Calculated densities of states near the Fermi level of crystals of space group R-3m

For 10 crystals of space group R-3m, the densities of states near the Fermi level listed here come from calculations with r2SCAN, carried out in the unnamed code. The crystal structures used here had previously been brought to equilibrium with PBE. One column stands apart: the mean atomic mass is read off the formula, not obtained from the calculations.

<table>
<tr><th>crystal</th><th>DOS within 0.2 eV of the Fermi level (states/eV per atom)</th><th>mean atomic mass (u)</th></tr>
<tr><td>ScZn2AuPd4</td><td>0.436</td><td>99.80</td></tr>
<tr><td>Al2Tl2CoAu</td><td>0.542</td><td>119.77</td></tr>
<tr><td>Zn2Cu5</td><td>0.276</td><td>64.07</td></tr>
<tr><td>CoCuSi4</td><td>0.255</td><td>39.14</td></tr>
<tr><td>ZrHfC2</td><td>0.125</td><td>73.43</td></tr>
<tr><td>AgAuPdBi</td><td>0.319</td><td>155.06</td></tr>
<tr><td>HfNbO4</td><td>1.010</td><td>55.90</td></tr>
<tr><td>Mn2Fe4HgGe</td><td>1.014</td><td>75.81</td></tr>
<tr><td>Hf3NbC4</td><td>0.227</td><td>84.55</td></tr>
<tr><td>Hf4C3N</td><td>0.141</td><td>95.50</td></tr>
</table>

No consistent relation between the mean atomic mass and the density of states near the Fermi level emerges from these values. Taken as a group, the 3 crystals that contain carbon reach an average density of states near the Fermi level of 0.164 states/eV per atom, whereas the rest average 0.550 states/eV per atom.